Crystals that contain cadmium: mean nearest-neighbour distance, Young's modulus, elastic constant C12 and band gap

The table lists the mean nearest-neighbour distance, Young's modulus, elastic constant C12 and band gap of 18 crystals that contain cadmium, calculated with PBE in the unnamed plane-wave code.

| crystal | structure | mean nearest-neighbour distance (Å) | Young's modulus (GPa) | C12 (GPa) | band gap (eV) |
|---|---|---|---|---|---|
| Li2CdSiTe4 | I-4 | 2.646 | 29 | 17.73 | 1.66 |
| Ga2CdO4 | spinel | 2.056 | 146 | 136.01 | 1.61 |
| Ti2CdGeO6 | R3 | 1.967 | 84 | 107.97 | 1.37 |
| CaCdPF | P4/nmm | 2.549 | 59 | 28.63 | 1.14 |
| AlInCdO4 | R3m | 2.016 | 110 | 106.34 | 0.97 |
| Li2Mn3CdO8 | R-3m | 1.920 | 121 | 73.29 | 0.93 |
| Mg2Cd2TeSe3 | P3m1 | 2.651 | 38 | 33.76 | 0.93 |
| ZnCd3Se3S | R3m | 2.507 | 48 | 38.13 | 0.70 |
| ZnCd3Se4 | P-43m | 2.570 | 46 | 40.42 | 0.61 |
| ZnCdSeS | P3m1 | 2.485 | 54 | 38.87 | 0.60 |
| Cd3TeS2 | I-4m2 | 2.631 | 42 | 26.56 | 0.50 |
| Zn3Cd2Te3Se2 | R3m | 2.658 | 49 | 29.63 | 0.19 |
| CdPbTe2 | R-3m | 3.129 | 46 | 31.00 | 0.00 |
| Mn3CdTe4 | P-3m1 | 2.893 | 38 | 40.69 | 0.00 |
| ZnCdO2 | P-6m2 | 2.148 | 75 | 119.26 | 0.00 |
| CaLa2CdAg4 | P4/mmm | 3.191 | 36 | 38.22 | 0.00 |
| CdSn2Te2Se | P3m1 | 3.053 | 43 | 32.10 | 0.00 |
| YCd4PO4 | P4/mmm | 2.344 | 93 | 86.53 | 0.00 |

The largest mean nearest-neighbour distance in the table is found for CaLa2CdAg4, with 3.191 Å. The smallest mean nearest-neighbour distance is that of Li2Mn3CdO8, with 1.920 Å. A higher Young's modulus is mostly accompanied by a smaller mean nearest-neighbour distance in this table. An exception is CdPbTe2: its Young's modulus is higher than that of Li2CdSiTe4 (46 GPa against 29 GPa), yet its mean nearest-neighbour distance is larger (3.129 Å against 2.646 Å). Zn3Cd2Te3Se2 and Cd3TeS2 also depart from the trend. Zn3Cd2Te3Se2 has the higher Young's modulus (49 GPa against 42 GPa) but the larger mean nearest-neighbour distance (2.658 Å against 2.631 Å).